Crystals of four elements: calculated effective hole mass and volume per atom

Calculated values of effective hole mass and volume per atom are reported here for 12 crystals of four elements. They were obtained with GPAW at the PBEsol level.

```
crystal      structure  hole mass (mₑ)  volume per atom (Å³)
Sr2NbSbO6         I4/m            0.31                 14.10
CsLuBr2Cl2         R3m            1.54                 32.37
K2Y2S3O             Pm            0.63                 23.25
Al2Ga2SbAs3       Fmm2            0.13                 24.36
Cs2KLiCl4         P4mm            1.86                 34.43
Cs2LiVS4          Fddd            2.07                 29.85
SrTi2PbO6         I4mm            0.95                 12.12
Ga4In2As3P3         Cm            0.12                 23.26
K9Te3HF2         P-3m1            0.82                 28.73
Zn8TeSeS6           Cm            0.34                 20.57
Li2AlInSe4         I-4            0.53                 24.48
HfTi2SiO8         Pmmm            2.36                 10.44
```

The data do not reveal any clear connection between the volume per atom and the effective hole mass.